Calculations with MACE-MPA-0+D3(BJ) in MACE supply the volume per atom and Young's modulus of 11 crystals that contain phosphorus, and the table collects the results.

```
crystal               volume per atom (Å³)  Young's modulus (GPa)
SrHgPBr (Pmm2)                      30.537                   40.1
In3AsP2 (P6_3mc)                    26.764                   66.8
GaIn7As2P6 (Pm)                     25.846                   71.6
GaIn5As2P4 (Pm)                     25.833                   71.0
AlGa2In3As3P3 (P31c)                24.307                   74.8
Ga2SbP (Pmc2_1)                     24.218                   94.1
Al6SbAs2P3 (Cm)                     22.130                  101.8
Al4As3P (P-43m)                     22.051                   99.0
Mg3AsP (Cmme)                       21.914                   71.9
AlBP2 (P-4m2)                       15.082                  108.2
InPO4 (I4_1/amd)                    11.206                  165.1
```

If we order the crystals by volume per atom, we see that those with a larger volume per atom mostly have a lower Young's modulus, though not in every case. Compare Ga2SbP with Mg3AsP: Ga2SbP has the larger volume per atom, 24.218 Å³ against 21.914 Å³, while its Young's modulus of 94.1 GPa is higher than the 71.9 GPa of Mg3AsP.